We calculated the net spin moments per atom of 11 crystals of three elements with PBE in FLEUR and give the results in the table. These values rest on structures relaxed earlier with PBEsol. The mean atomic mass needs no calculation of the crystal. It is fixed by the chemical formula.

| crystal | structure | mean atomic mass (u) | net moment per atom (μB) |
|---|---|---|---|
| Cr2CuSe4 | spinel | 69.06 | 0.739 |
| FePd6Pt | P4/mmm | 111.18 | 0.618 |
| ZnFe3C | Pm-3m | 48.99 | 0.812 |
| Fe2Ni9Pt | Cmmm | 69.58 | 0.953 |
| FeCo3S8 | R-3 | 40.76 | 0.227 |
| MnInNi2 | Heusler | 71.79 | 1.042 |
| AlCoCu | P3m1 | 49.82 | 0.346 |
| Fe3Ni3Pt2 | P4mm | 91.72 | 1.371 |
| Co6Si5Ge | Pmm2 | 47.22 | 0.175 |
| SrCo2P2 | I4/mmm | 53.49 | 0.133 |
| MnPt6Si | P4/mmm | 156.69 | 0.000 |

The mean atomic masses do not follow the net spin moments per atom in any clear way in these data. Split by whether they contain nickel, the crystals give mean net spin moments per atom of 1.122 μB (the 3 that do) and 0.381 μB (the rest).